**Defect formation energy, maximum gap near the Fermi level and maximum atomic spin moment for a set of point defects in crystals that contain magnesium**

The table lists 6 point defects in crystals that contain magnesium with their defect formation energy, maximum gap near the Fermi level and maximum atomic spin moment. All values were calculated with PBEsol in Quantum ESPRESSO.

| crystal | crystal structure | defect | defect formation energy (eV) | max. gap near the Fermi level (eV) | max. spin moment of an atom (μB) |
|---|---|---|---|---|---|
| MgZnCdO3 | P3m1 | Cd vacancy, cell of 23 atoms | 3.6 | 1.393 | 0.25 |
| MgZnO2 | Cm | Mg vacancy (site 2 of 3), cell of 35 atoms | 8.4 | 1.906 | 0.26 |
| MgTi2P2O10 | P2_1/c | P vacancy, cell of 29 atoms | 12.5 | 1.561 | 0.29 |
| MgO | wurtzite | Mg vacancy, cell of 35 atoms | 8.9 | 3.320 | 0.34 |
| MgAlInO4 | Imma | Al vacancy, cell of 27 atoms | 11.3 | 2.075 | 0.43 |
| MgTiO3 | R-3 | Ti vacancy, cell of 39 atoms | 15.5 | 2.738 | 0.57 |

- The maximum atomic spin moment is largest for the Ti vacancy in MgTiO3 (0.57 μB) and smallest for the Cd vacancy in MgZnCdO3 (0.25 μB).
- Crystals with a larger maximum atomic spin moment mostly have a higher defect formation energy as well. There are exceptions.
- Among the departures from this tendency is the Mg vacancy in MgO. Its maximum atomic spin moment of 0.34 μB exceeds the 0.29 μB of the P vacancy in MgTi2P2O10, whereas its defect formation energy (8.9 eV) is lower than the 12.5 eV found for the P vacancy in MgTi2P2O10.

These are neutral defects. The energies are given for atoms exchanged with the pure elements.